**Calculated band gaps of crystals that contain selenium**

We calculated the band gaps for 13 crystals that contain selenium using AM05 in Quantum ESPRESSO, and the results are gathered in the table. The crystal structures were relaxed beforehand with PBE, a different method from the one used for the values here. Unlike the other columns, the mean atomic mass comes from the formula alone and needs no calculation. Not every crystal here has been made, and these calculations cannot tell which ones can be. Some exist only on paper.

```
crystal       structure  band gap (eV)  mean atomic mass (u)
Cd2Hg2TeSeS2         Pm            0.0                   112
Mg2SeS            P-4m2            2.8                    40
SiSe2             I-42d            2.4                    62
WSe3             P4/ncc            0.6                   105
Ni3Se2S            P3m1            0.0                    61
Pb2TeSe          P4/mmm            0.2                   155
HfTi2VSe8            P2            0.0                    80
Pb4TeSe2S           R3m            0.5                   143
Ca2ZnCdSe4       P4/mmm            0.0                    72
LiCrSeS             R3m            0.7                    42
Pb7Se5S2           Immm            0.4                   136
SrCrPbBiSe6       F-43m            0.0                   103
VSe2               Pnnm            0.0                    70
```

Within this table, the mean atomic mass and the band gap look unrelated. The mean atomic mass barely separates SiSe2 from Ni3Se2S, 62 u against 61 u, while the band gap does: 2.4 eV for SiSe2 and 0.0 eV for Ni3Se2S.